## Computed Young's modulus, bulk modulus and volume per atom of crystals of space group P-3m1

The table lists the Young's modulus, bulk modulus and volume per atom of 13 crystals of space group P-3m1, calculated at the PBEsol level with the unnamed plane-wave code. The mean atomic mass is fixed by the chemical formula and therefore does not depend on the calculations. The present calculations do not address whether each of these crystals can be prepared, and certain of them are purely hypothetical.

```
crystal,Young's modulus (GPa),bulk modulus (GPa),mean atomic mass (u),volume per atom (Å³)
ZrHf2C2N,460.5,253,81.04,12.2
TiAl2W3C2,310.6,207,84.67,13.1
Ba2SrTi3O9,287.1,182,43.32,12.3
Nb4W5,265.4,256,143.42,16.4
Ba3Zr2HfO9,250.8,165,61.13,14.5
AlCo2Ge2,190.3,157,58.02,13.2
Ta2NbGe3,178.3,162,112.12,17.6
Sr5Ta2Nb2O15,139.7,132,51.07,13.1
SiGe5,126.9,73,65.21,22.3
CdAg2Au,80.0,118,131.28,17.4
SrPbO2,74.5,93,81.70,16.9
AgAuSn2,59.9,80,135.56,22.6
Na2PdC2,56.8,49,35.28,17.9
```

With some exceptions, the crystals with a higher Young's modulus show a smaller volume per atom. One departure from the trend concerns Nb4W5 and Sr5Ta2Nb2O15: the Young's modulus of Nb4W5 is higher (265.4 GPa versus 139.7 GPa), yet its volume per atom (16.4 Å³) is larger than that of Sr5Ta2Nb2O15 (13.1 Å³). Among the crystals considered, AgAuSn2 has the largest volume per atom (22.6 Å³), while ZrHf2C2N has the smallest (12.2 Å³).